The table below lists the maximum shift of a host atom and outward shift of the neighbours of 16 point defects in crystals that contain manganese, calculated at the SevenNet-0 level with SevenNet 0.13.0.

```
crystal          crystal structure                                                                  defect  max. shift of a host atom (Å)  mean outward shift of neighbours (Å)
MnPtSb                half-Heusler                                     Pt-on-Sb antisite, cell of 24 atoms                            0.2                                 0.032
MnBe4Ru                     P6_3mc                                            Ru vacancy, cell of 35 atoms                            0.1                                -0.014
MnFe3F8                       Cmmm                              Fe vacancy (site 1 of 2), cell of 23 atoms                            0.3                                 0.216
Mn2NiAuSb2                     R3m                                     Sb-on-Au antisite, cell of 24 atoms                            2.2                                 0.023
Li4Nb3Mn3Te2O16                 Cm                              O vacancy (site 2 of 12), cell of 27 atoms                            0.4                                 0.027
Li2MnF4                       Cmmm                               F vacancy (4-fold site), cell of 27 atoms                            0.6                                 0.299
MnGeP2Se6                        –                                     Se vacancy, sheet, cell of 29 atoms                            0.6                                -0.286
Mn2ZnO4                   I4_1/amd                                     Mn-on-Zn antisite, cell of 28 atoms                            0.0                                 0.036
Ti2MnCdO6                       Pc                                     Ti-on-Cd antisite, cell of 40 atoms                            0.4                                -0.165
Mn2FeSi                    Heusler                                     Mn-on-Si antisite, cell of 32 atoms                            0.0                                -0.011
SrMn2As2                     P-3m1  As vacancy, −1.6% biaxial strain in the (0001) plane, cell of 29 atoms                            0.4                                 0.019
Mn3Co2Ni7                     P2/m                              Ni vacancy (site 5 of 5), cell of 23 atoms                            0.2                                -0.019
LiMnAs                      P4/nmm                                     Li-on-As antisite, cell of 24 atoms                            0.1                                -0.019
Ba3Mn2O8                      R-3m                              Ba vacancy (6-fold site), cell of 25 atoms                            0.1                                 0.091
MnFeCo3Ni3                    R-3m                                     Co-on-Fe antisite, cell of 32 atoms                            0.0                                -0.009
MnSnO4                        P2/m                                            Mn vacancy, cell of 23 atoms                            0.3                                 0.158
```

For this set of crystals, knowing the outward shift of the neighbours gives little guide to the maximum shift of a host atom.